# Calculated volume per atom, Debye temperature and elastic constant C33 for crystals that contain nitrogen

For each of 20 crystals that contain nitrogen, the following table gives the volume per atom, Debye temperature and elastic constant C33 as calculated with LDA in VASP 6.6.1.

```
crystal    structure  volume per atom (Å³)  elastic Debye temperature (K)  C33 (GPa)
BN          wurtzite                   5.8                        1931.52     1091.9
HfSi4GeN8        R3m                   9.3                         856.24      527.9
Sc2VN3         P-3m1                   9.8                         948.78      535.8
ZnSiN2           R3m                  10.2                         684.44      395.2
Ta2WN3           R32                  10.3                         576.74      837.0
ScAlInN3        P3m1                  10.5                         713.43      459.1
Ta2NbN3          R32                  10.5                         662.72      871.9
NbN           I4_1md                  10.5                         830.00      678.8
AgPN2          I-42d                  10.6                         554.10      295.0
AlGa2N3         P3m1                  10.8                         694.89      429.9
TaN            P-62m                  11.1                         549.38      735.4
ZnGeN2           R3m                  11.2                         551.06      344.8
YSc2GaN4      P4/mmm                  11.5                         722.64      404.2
BePbN2         I-42d                  11.6                         448.32      211.4
YSc2InN4      P4/mmm                  12.1                         671.32      379.7
Ga2InN3         P3m1                  12.4                         509.08      368.9
GaInN2         P-4m2                  13.0                         476.93      235.0
Al2PN           P3m1                  14.7                         617.62      259.5
YInN2           P3m1                  16.1                         313.96       99.0
Ga3As2N         P3m1                  18.3                         341.24      193.7
```

Crystals with a larger volume per atom tend to have a lower Debye temperature. This does not hold for YSc2GaN4 compared with Ta2WN3. With a larger volume per atom, 11.5 Å³ versus 10.3 Å³, YSc2GaN4 nonetheless has a higher Debye temperature, 722.64 K versus 576.74 K. Among these crystals, BN has the highest Debye temperature, 1931.52 K, and YInN2 the lowest Debye temperature, 313.96 K.